# Calculated maximum atomic spin moment and density of states near the Fermi level for crystals that contain cobalt

This table holds calculated maximum atomic spin moment and density of states near the Fermi level for 17 crystals that contain cobalt. The method was PBEsol, run in VASP 6.6.1.

```
crystal      structure  max. spin moment of an atom (μB)  DOS within 0.2 eV of the Fermi level (states/eV per atom)
NbCo4Ir2W         Amm2                              0.24                                                      0.784
Al2CoNi             Pm                              0.49                                                      0.646
Co3Ni3Si2Ge         Pm                              0.68                                                      0.869
CoRu3Mo3           R3m                              0.76                                                      1.156
Co3N2           I4/mmm                              0.81                                                      0.822
Al2Co2CuPt       P-4m2                              1.42                                                      1.229
Co2Ru           I4/mcm                              1.44                                                      1.264
GaCo4Ni3        P4/mmm                              1.52                                                      1.235
AlCoNi2           R-3m                              1.64                                                      0.946
Co3Cu4Pt          P3m1                              1.64                                                      0.646
CoAg              P4mm                              1.72                                                      0.994
CoCuAg2         P4/mmm                              1.74                                                      0.874
AlCo             P-3m1                              1.77                                                      0.847
Co2AgAu          P-6m2                              1.82                                                      1.248
Mn3Co3Ni2N2       P4mm                              2.54                                                      1.170
Li2FeCoO4        I-4m2                              2.56                                                      0.631
MnFeCoNi5         Pmm2                              3.08                                                      0.822
```

Of all the crystals here, Co2Ru has the highest density of states near the Fermi level: 1.264 states/eV per atom. At the other end sits Li2FeCoO4, with 0.631 states/eV per atom. Knowing the density of states near the Fermi level of a crystal here does not help to guess its maximum atomic spin moment. CoRu3Mo3 has a density of states near the Fermi level of 1.156 states/eV per atom, and Mn3Co3Ni2N2 one of 1.170 states/eV per atom. That is nearly the same. Yet the maximum atomic spin moment is 0.76 μB for CoRu3Mo3 and 2.54 μB for Mn3Co3Ni2N2.

Not all of these crystals are known to be makeable. Some exist only on paper, and these calculations do not settle the matter.